Calculated band gap, formation energy and volume per atom for crystals that contain gallium

The table below gives band gap, formation energy and volume per atom for 6 crystals that contain gallium, all calculated with LDA using VASP 6.6.1.

```json
[
  {"crystal": "Ti2GaP3", "structure": "P-6m2", "band gap (eV)": 0.000, "formation energy (eV/atom)": -0.732, "volume per atom (Å³)": 15.3},
  {"crystal": "Li2Zn2GaSb", "structure": "R3m", "band gap (eV)": 0.000, "formation energy (eV/atom)": -0.225, "volume per atom (Å³)": 17.5},
  {"crystal": "Al2Ga2In3P7", "structure": "R3m", "band gap (eV)": 0.921, "formation energy (eV/atom)": -0.355, "volume per atom (Å³)": 21.9},
  {"crystal": "Ga2InSbAs2", "structure": "P3m1", "band gap (eV)": 0.000, "formation energy (eV/atom)": -0.185, "volume per atom (Å³)": 25.8},
  {"crystal": "GaIn3Bi4", "structure": "P-43m", "band gap (eV)": 0.000, "formation energy (eV/atom)": 0.054, "volume per atom (Å³)": 35.2},
  {"crystal": "Sc4GaN5", "structure": "C2/m", "band gap (eV)": 0.245, "formation energy (eV/atom)": -1.890, "volume per atom (Å³)": 10.6}
]
```

The largest volume per atom in the table belongs to GaIn3Bi4 (35.2 Å³), the smallest to Sc4GaN5 (10.6 Å³). I see a general tendency for a larger volume per atom to go with a higher formation energy. One case against the trend: for Al2Ga2In3P7 the volume per atom is 21.9 Å³ and the formation energy is -0.355 eV/atom, for Li2Zn2GaSb the volume per atom is 17.5 Å³ and the formation energy is -0.225 eV/atom. The larger volume per atom here comes with the lower formation energy. The 3 crystals that contain indium have a mean volume per atom of 27.6 Å³. The others average 14.5 Å³.

LDA usually underestimates band gaps relative to measurement. Compared with measurement, LDA volumes are usually slightly smaller, and the densities correspondingly slightly larger. Keep in mind that some of these crystals exist only on paper. Whether all of them can be made is not something these calculations show.